Table of band gaps for crystals that contain magnesium

For 7 crystals that contain magnesium, the band gaps were computed with mBJ using VASP, and the results are collected in the following table. These calculations start from structures relaxed with a different method, r2SCAN. No calculation is involved in the mean atomic mass, which is determined by the formula.

| crystal | structure | mean atomic mass (u) | band gap (eV) |
|---|---|---|---|
| Mg2ZnCd3Se6 | P2/m | 77 | 0.7 |
| NaMgAs | P4/nmm | 41 | 2.4 |
| MgZnMo2O8 | P2 | 34 | 3.1 |
| KMgNiIO6 | P312 | 34 | 4.0 |
| Mg2TiSiO6 | R3 | 22 | 4.6 |
| MgGeO3 | R32 | 29 | 4.9 |
| Mg2SiO4 | Pnma | 20 | 7.2 |

The band gaps range from 0.7 eV for Mg2ZnCd3Se6 to 7.2 eV for Mg2SiO4. An inverse relation between mean atomic mass and band gap is observed: a higher mean atomic mass mostly goes with a smaller band gap. A counterexample is MgGeO3, whose mean atomic mass (29 u) is higher than that of Mg2TiSiO6 (22 u) but whose band gap (4.9 eV) is larger than the value for Mg2TiSiO6 (4.6 eV).